I used the unnamed code with r2SCAN to calculate the substitution energy, maximum gap near the Fermi level, change in volume per atom and distance to the site's neighbours of 11 indium-doped crystals that contain tellurium. The table collects the results.

```
crystal,crystal structure,defect,substitution energy (eV),max. gap near the Fermi level (eV),change in volume (%),mean distance to neighbours (Å)
Mg2Zn4Te3S3,Cm,"In-doped, cell of 36 atoms",1.714,1.3,2.412,2.687
Zn7TeSe2S4,R3m,"In-doped, cell of 42 atoms",1.881,0.5,2.057,2.704
GaAgTe2,I-42d,"In-doped, cell of 32 atoms",-0.085,0.7,1.363,2.802
MgZnCd2TeS3,Pm,"In-doped, cell of 32 atoms",1.266,1.4,1.155,2.689
Cd4Te3Se,Pm,"In-doped, cell of 32 atoms",0.895,0.6,1.099,2.868
Zn2AlCuTe4,I-42m,"In-doped, cell of 40 atoms",0.310,1.5,1.036,2.796
AlAgTe2,I-42d,"In-doped, cell of 40 atoms",0.297,1.5,1.031,2.803
ZnHg2Te3,C2,"In-doped, cell of 24 atoms",0.227,0.3,-0.509,2.892
Pb6Te2Se3S,P3m1,"In-doped, cell of 36 atoms",0.662,0.3,-0.777,3.014
Pb5Te3Se2,R-3m,"In-doped, cell of 30 atoms",0.694,0.4,-0.992,3.037
Cs2TeCl6,Fm-3m,"In-doped, cell of 36 atoms",-1.535,2.9,-1.374,2.538
```

In most pairs of crystals, the one with the larger distance to the site's neighbours has the smaller maximum gap near the Fermi level. I note In-doped AlAgTe2 and In-doped Zn7TeSe2S4 as one departure from the rule. The distance to the site's neighbours of In-doped AlAgTe2 (2.803 Å) is larger than that of In-doped Zn7TeSe2S4 (2.704 Å), and still its maximum gap near the Fermi level, 1.5 eV, is larger than 0.5 eV. The 4 crystals that contain selenium have a mean distance to the site's neighbours of 2.906 Å, the others one of 2.744 Å.